# Lattice parameter a, maximum zone-centre phonon frequency without LO shift, density and formation energy of selected crystals of space group P3m1 that contain carbon

Calculated values of lattice parameter a, maximum zone-centre phonon frequency without LO shift, density and formation energy are tabulated for 6 crystals of space group P3m1 that contain carbon. The method is rev-vdW-DF2 and the program VASP.

| crystal | a (Å) | max. phonon at Γ, no LO shift (cm⁻¹) | density (g/cm³) | formation energy (eV/atom) |
|---|---|---|---|---|
| B2CO | 2.62 | 1339.98 | 2.76 | -0.833 |
| B2SeC | 2.97 | 952.45 | 4.27 | 0.252 |
| SnPbCS | 3.67 | 582.69 | 6.46 | 0.443 |
| TiPbCO | 3.42 | 574.37 | 7.19 | -0.578 |
| SnPbCO | 3.66 | 560.72 | 7.64 | 0.012 |
| SrSnCO | 3.77 | 501.87 | 5.11 | -0.844 |

At 3.77 Å, the lattice parameter a of SrSnCO is the largest in the table. That of B2CO, 2.62 Å, is the smallest. Where the maximum zone-centre phonon frequency without LO shift is higher, the lattice parameter a is mostly smaller. Compare SnPbCS with TiPbCO: the maximum zone-centre phonon frequency without LO shift is 582.69 cm⁻¹ and 574.37 cm⁻¹ respectively, so SnPbCS has the higher maximum zone-centre phonon frequency without LO shift, yet its lattice parameter a is larger (3.67 Å against 3.42 Å). Splitting the table, the 3 crystals that contain tin average 3.70 Å in lattice parameter a, while the others average 3.00 Å.